### The maximum atomic spin moment and density of states near the Fermi level of point defects in crystals that contain iron

This table covers 12 point defects in crystals that contain iron. For each, the maximum atomic spin moment and density of states near the Fermi level were computed with LDA. SIESTA was used. Relaxation of the structures was done beforehand, with PBE.

```
crystal	crystal structure	defect	max. spin moment of an atom (μB)	DOS within 0.4 eV of the Fermi level (states/eV per atom)
FeCuIr4Se8	F-43m	Se vacancy (next to 1 Fe and 3 Ir), cell of 27 atoms	3.3	0.57
Fe4O3F5	Amm2	O vacancy (site 3 of 3), cell of 23 atoms	3.6	0.61
SrFeO2	P4/mmm	25% P	2.4	0.69
CsFeSe2	Immm	Se vacancy (2-fold site), cell of 31 atoms	3.0	0.71
FeReAs	P-62m	16.7% Ni	0.7	0.82
Fe2Ni	I4/mmm	20% Zn	2.5	0.86
Fe2NiPt	Cmmm	12.5% Co	2.8	0.86
MnFe2Ni7Pd2	Pm	7.14% Al	3.4	0.88
FePd3	Cu3Au type	25% Mn	4.0	0.95
FeNi3	I4/mmm	12.5% Zn	2.8	1.07
Fe2CoNi	Pmmm	25% Pt	2.6	1.08
Fe	Fmmm	Ru-doped, −1.2% biaxial strain in the (110) plane, cell of 32 atoms	1.4	1.40
```

For these crystals, the density of states near the Fermi level cannot be told from the maximum atomic spin moment. No clear relation is found.